### Calculated band gaps of crystals that contain fluorine

The band gaps shown here for 12 crystals that contain fluorine come from LDA calculations run in ABINIT 10.8.3. Before these calculations, all structures had been relaxed with PBEsol. The mean atomic mass isn't a calculated result. It follows directly from the formula. Band gaps from LDA tend to be smaller than those found by measurement. These calculations don't settle whether all of the crystals can be made, and some have so far appeared only on paper.

| crystal | mean atomic mass (u) | band gap (eV) |
|---|---|---|
| NaBF4 (Cmcm) | 18.3 | 7.7 |
| CaF2 (fluorite) | 26.0 | 7.1 |
| LiNbF6 (R-3) | 26.7 | 5.4 |
| NaAsF4 (Cmcm) | 29.0 | 4.5 |
| ZnCdF4 (Cmmm) | 42.3 | 2.9 |
| InF3 (R-3c) | 43.0 | 4.0 |
| Cs2MnF6 (Fm-3m) | 48.3 | 2.3 |
| Rb2KBiF6 (Fm-3m) | 53.3 | 4.6 |
| BaF2 (fluorite) | 58.4 | 6.6 |
| BaMnPF (P4/nmm) | 60.6 | 0.0 |
| Cs2PtF6 (Fm-3m) | 63.9 | 2.6 |
| BaCdPF (P4/nmm) | 74.9 | 1.0 |

The largest band gap in the table belongs to NaBF4, at 7.7 eV, and the smallest band gap belongs to BaMnPF, at 0.0 eV. In most cases, the crystals with a higher mean atomic mass show a smaller band gap. Compare BaF2 with ZnCdF4. Although the mean atomic mass of BaF2 is higher (58.4 u against 42.3 u), its band gap is larger, at 6.6 eV against 2.9 eV. Rb2KBiF6 and InF3 also go against the trend. Rb2KBiF6 has the higher mean atomic mass (53.3 u against 43.0 u), yet its band gap is larger (4.6 eV against 4.0 eV).